The table lists the density of states near the Fermi level and distance to the site's neighbours of 6 point defects in crystals that contain hafnium, calculated with PBEsol in Quantum ESPRESSO 7.5.

```
crystal  crystal structure         defect  DOS within 0.4 eV of the Fermi level (states/eV per atom)  mean distance to neighbours (Å)
HfWN2                  P-6       11.1% Mo                                                       0.16                           2.0083
HfTaC2                R-3m       14.3% Sc                                                       0.23                           2.2767
HfTiN2              P4/mmm        12.5% P                                                       0.30                           2.4100
HfTa2C3              P-3m1        5.56% P                                                       0.28                           2.4438
HfTeSe                   –  25% Sb, sheet                                                       0.27                           2.8373
HfFe2          cubic Laves       12.5% Zr                                                       0.83                           2.8955
```

Most crystals with a larger distance to the site's neighbours also show a higher density of states near the Fermi level, although the pattern is not strict. HfTeSe with 25% Sb has a larger distance to the site's neighbours than HfTiN2 with 12.5% P (2.8373 Å against 2.4100 Å), yet its density of states near the Fermi level is lower: 0.27 states/eV per atom against 0.30 states/eV per atom.